Data set: mean nearest-neighbour distance and maximum zone-centre phonon frequency without LO shift of crystals that contain germanium

For 18 crystals that contain germanium, we report the mean nearest-neighbour distance and maximum zone-centre phonon frequency without LO shift as obtained from calculations with r2SCAN, run in the unnamed plane-wave code.

<table>
<tr><th>crystal</th><th>mean nearest-neighbour distance (Å)</th><th>max. phonon at Γ, no LO shift (cm⁻¹)</th></tr>
<tr><td>Si2GeSn (P3m1)</td><td>2.4346</td><td>456.9</td></tr>
<tr><td>Si3Ge (P-4m2)</td><td>2.3711</td><td>494.4</td></tr>
<tr><td>PdSiGe (I-4m2)</td><td>2.6185</td><td>213.2</td></tr>
<tr><td>Si2GeC (P3m1)</td><td>2.0540</td><td>720.3</td></tr>
<tr><td>Ge11Pb (P3m1)</td><td>2.4863</td><td>285.5</td></tr>
<tr><td>Cs2GeF6 (Fm-3m)</td><td>2.1182</td><td>598.6</td></tr>
<tr><td>SiGe5 (Imm2)</td><td>2.4196</td><td>394.8</td></tr>
<tr><td>GeO2 (Pbcn)</td><td>1.8663</td><td>820.7</td></tr>
<tr><td>Si3Ge9Sn4 (P3m1)</td><td>2.4746</td><td>384.6</td></tr>
<tr><td>InAgGeSe4 (I-4)</td><td>2.4546</td><td>272.6</td></tr>
<tr><td>Si4Ge5Pb (I-4m2)</td><td>2.4420</td><td>398.2</td></tr>
<tr><td>Be2GeSnAs4 (I-4)</td><td>2.3279</td><td>540.2</td></tr>
<tr><td>GePbP2 (I-42d)</td><td>2.4819</td><td>376.1</td></tr>
<tr><td>SiGeO4 (P2_1)</td><td>1.6572</td><td>1161.2</td></tr>
<tr><td>Ge3C (C2/m)</td><td>1.9364</td><td>848.0</td></tr>
<tr><td>SiGe4 (I-4m2)</td><td>2.4296</td><td>403.7</td></tr>
<tr><td>GeSnO4 (P6_3mc)</td><td>1.7506</td><td>1050.5</td></tr>
<tr><td>GeSn3 (P-4m2)</td><td>2.7227</td><td>213.8</td></tr>
</table>

Across the table, crystals with a higher maximum zone-centre phonon frequency without LO shift tend to have a smaller mean nearest-neighbour distance, although the trend is not strict. Set against SiGe5, Si2GeSn breaks the pattern: with 456.9 cm⁻¹ its maximum zone-centre phonon frequency without LO shift is higher than the 394.8 cm⁻¹ of SiGe5, but with 2.4346 Å its mean nearest-neighbour distance is larger than the 2.4196 Å of SiGe5.